### Calculated electron affinity, ionisation energy and band gap of films with (11-20) faces

For 16 films with (11-20) faces, the table gives the electron affinity, ionisation energy and band gap as calculated with BLYP in SIESTA 5.4.2. Before these calculations, the structures were relaxed with PBE.

\begin{tabular}{lrrrrr}
\hline
crystal & crystal structure & film & electron affinity (eV) & ionisation energy (eV) & band gap (eV) \\
\hline
Y2Ni2BiSb(11-20) & R3m & 9.1 Å & 2.8 & 2.96 & 0.2 \\
CaZrPN(11-20) & R3m & 7.1 Å & 2.3 & 3.13 & 0.8 \\
YScInN3(11-20) & P3m1 & 10.1 Å & 2.2 & 3.21 & 1.0 \\
Pb4TeSeS2(11-20) & R3m & 6.6 Å & 3.5 & 4.26 & 0.8 \\
Ga2InSb2As(11-20) & P3m1 & 8.8 Å & 3.6 & 4.33 & 0.7 \\
B4AsPN2(11-20) & R3m & 5.9 Å & 3.7 & 4.70 & 1.0 \\
Si3Ge(11-20) & R3m & 3.9 Å, H-capped & 2.6 & 4.85 & 2.3 \\
CdPbSeS(11-20) & R3m & 10.6 Å & 3.3 & 4.94 & 1.7 \\
Al2Ga3AsP4(11-20) & R3m & 7.9 Å & 3.6 & 5.03 & 1.4 \\
ZnGeN2(11-20) & R3m & 8.1 Å & 4.8 & 5.21 & 0.4 \\
Cd2HgSeS2(11-20) & P3m1 & 8.5 Å & 4.0 & 5.40 & 1.4 \\
MgZn4Se4S(11-20) & R3m & 6.1 Å & 3.1 & 5.48 & 2.4 \\
Na3I2Cl(11-20) & P-3m1 & 4.4 Å & 1.6 & 5.55 & 3.9 \\
MgAlGaO4(11-20) & R3m & 6.3 Å & 3.4 & 5.90 & 2.5 \\
YAlO3(11-20) & R-3c & 8.0 Å & 2.1 & 6.07 & 4.0 \\
Li2NbBiO6(11-20) & R-3 & 5.3 Å & 5.5 & 6.48 & 1.0 \\
\hline
\end{tabular}

The highest ionisation energy belongs to Li2NbBiO6(11-20) (6.48 eV), the lowest ionisation energy to Y2Ni2BiSb(11-20) (2.96 eV). In most cases, a crystal whose band gap is larger also has a higher ionisation energy. An exception: YScInN3(11-20), with a larger band gap than ZnGeN2(11-20) (1.0 eV against 0.4 eV), has an ionisation energy of 3.21 eV, which is lower than the 5.21 eV of ZnGeN2(11-20). For the 3 crystals that contain oxygen, the ionisation energy averages 6.15 eV, compared with 4.54 eV for all others.